Crystals that contain indium and their calculated minimum direct gaps

GPAW calculations at the r2SCAN level were carried out for 8 crystals that contain indium, and the resulting minimum direct gaps are tabulated below. Prior to these calculations, all structures were relaxed using PBE. No calculation is required for the mean atomic mass, which is determined by the formula.

```
crystal     structure  mean atomic mass (u)  minimum direct gap (eV)
Al5InN6          P2/m                    28                     4.10
MgIn2SiO6       P-6m2                    38                     0.95
Y3Al3In2N8         Pm                    43                     1.70
ScAlIn2N4          Cm                    45                     1.64
GaInTeS            Pm                    86                     1.42
In2BrCl        P4/mmm                    86                     1.44
InSe           I4/mcm                    97                     0.28
AlIn3Sb4         Pmm2                   107                     0.24
```

The minimum direct gap ranges from 0.24 eV for AlIn3Sb4 to 4.10 eV for Al5InN6. The minimum direct gap is mostly smaller where the mean atomic mass is higher. This tendency is not followed by ScAlIn2N4 and MgIn2SiO6. Although ScAlIn2N4 has the higher mean atomic mass (45 u against 38 u), its minimum direct gap is larger (1.64 eV against 0.95 eV). When the 3 crystals that contain nitrogen are taken separately, their mean minimum direct gap is 2.48 eV, against 0.87 eV for all others.